We used Quantum ESPRESSO with LDA to calculate the maximum atomic spin moment and maximum gap near the Fermi level of 12 point defects in crystals that contain germanium. The table shows the values. Before these calculations, the structures were relaxed with r2SCAN.

| crystal | crystal structure | defect | max. spin moment of an atom (μB) | max. gap near the Fermi level (eV) |
|---|---|---|---|---|
| Zr3GeO8 | I-42m | Zr vacancy (4-fold site), cell of 23 atoms | 0.665 | 3.46 |
| K2GeF6 | P-3m1 | F interstitial, cell of 28 atoms | 0.589 | 4.25 |
| SiGe2SnO8 | P2 | Ge vacancy (site 2 of 2), cell of 23 atoms | 0.513 | 1.85 |
| Hf2SiGeO8 | I-4 | Ta-doped, cell of 24 atoms | 0.428 | 3.50 |
| ZrGeO4 | I4_1/a | Ta-doped, cell of 24 atoms | 0.379 | 3.47 |
| Mg14Ge5O24 | Pbam | Mg vacancy (site 6 of 6), cell of 85 atoms | 0.361 | 3.34 |
| SiGe5N8 | I-4 | In-doped, cell of 28 atoms | 0.291 | 1.69 |
| Mg4SiGeO8 | P3m1 | Mg vacancy (site 2 of 2), cell of 27 atoms | 0.278 | 3.72 |
| Si3Ge3N8 | Imm2 | B-doped, cell of 28 atoms | 0.137 | 1.54 |
| SiGeN2O | Cc | 16.7% Ga | 0.118 | 3.54 |
| ZrHfGe2O8 | I-4 | 25% Ga | 0.102 | 3.97 |
| SiGeO4 | Cmmm | Ge vacancy, cell of 23 atoms | 0.011 | 3.61 |

The maximum gap near the Fermi level and the maximum atomic spin moment show no clear relation in this table.